The table lists substitution energy and density of states near the Fermi level for 15 point defects in crystals that contain magnesium, calculated at the PBEsol level with the unnamed code.

```
crystal      crystal structure                                                                defect  substitution energy (eV)  DOS within 0.4 eV of the Fermi level (states/eV per atom)
MgB2                    P6/mmm                                            Sn-doped, cell of 72 atoms                     2.049                                                        0.2
Mg2Pt                   I4/mcm                                            Al-doped, cell of 24 atoms                    −0.159                                                        0.3
BaMg2Ge2                I4/mmm                                            Sn-doped, cell of 25 atoms                     0.441                                                        0.4
CeMgPd                   P-62m                                            Cu-doped, cell of 27 atoms                     1.441                                                        3.1
MgGa3Ni4                  R-3m                                            Si-doped, cell of 32 atoms                    −0.386                                                        0.5
LiMg7                    P-6m2  Cd-doped, +0.5% biaxial strain in the (0001) plane, cell of 24 atoms                    −0.241                                                        0.4
MgSnAs2                    R3m                                            Ge-doped, cell of 28 atoms                     1.713                                                        0.2
Mg2AlIn                   P2/m                                            Si-doped, cell of 32 atoms                     0.257                                                        0.4
Li7Mg                    P-6m2                                            Ag-doped, cell of 48 atoms                    −0.255                                                        0.4
YMgAg                    P-62m                                            Zr-doped, cell of 27 atoms                     0.968                                                        0.9
La2MgZn3Al4              P-4m2                                            Ga-doped, cell of 30 atoms                    −0.108                                                        0.3
Mg2Pd3Si                  R-3m                                            Ge-doped, cell of 24 atoms                     0.392                                                        0.3
MgAu2Sn2Pb                 R3m                                            In-doped, cell of 24 atoms                    −0.305                                                        0.4
MgPt5P                  P4/mmm                                            Ag-doped, cell of 28 atoms                     2.956                                                        0.5
MgSc                 CsCl type                                            Pb-doped, cell of 32 atoms                    −1.264                                                        1.1
```

The substitution energies span −1.264 eV (Pb-doped MgSc) to 2.956 eV (Ag-doped MgPt5P). Knowing the substitution energy of a crystal here says little about its density of states near the Fermi level.

All defects are in the neutral state. Their energies refer to exchange of atoms with the pure elements.